Calculated density of states near the Fermi level, band gap and volume per atom of crystals that contain oxygen

Using SIESTA 5.4.2 with PBE, the density of states near the Fermi level, band gap and volume per atom were calculated for 7 crystals that contain oxygen, and the results are collected below.

```
crystal    structure  DOS within 0.2 eV of the Fermi level (states/eV per atom)  band gap (eV)  volume per atom (Å³)
CdCu3O4           Pm                                                        0.8          0.000                12.595
Zr6CO           P312                                                        0.7          0.000                18.682
FeO        rock salt                                                        0.7          0.000                10.036
V2O3            R-3m                                                        0.4          0.000                18.465
Mg4CuO5       I4/mmm                                                        0.3          0.000                 9.775
BaSrCu2O4       Amm2                                                        0.2          0.000                15.904
MgCuPb2O4     P4/mmm                                                        0.1          0.000                16.857
```

In terms of volume per atom, Zr6CO (18.682 Å³) and Mg4CuO5 (9.775 Å³) mark the two ends of the range. No clear relation between density of states near the Fermi level and volume per atom is evident in this table.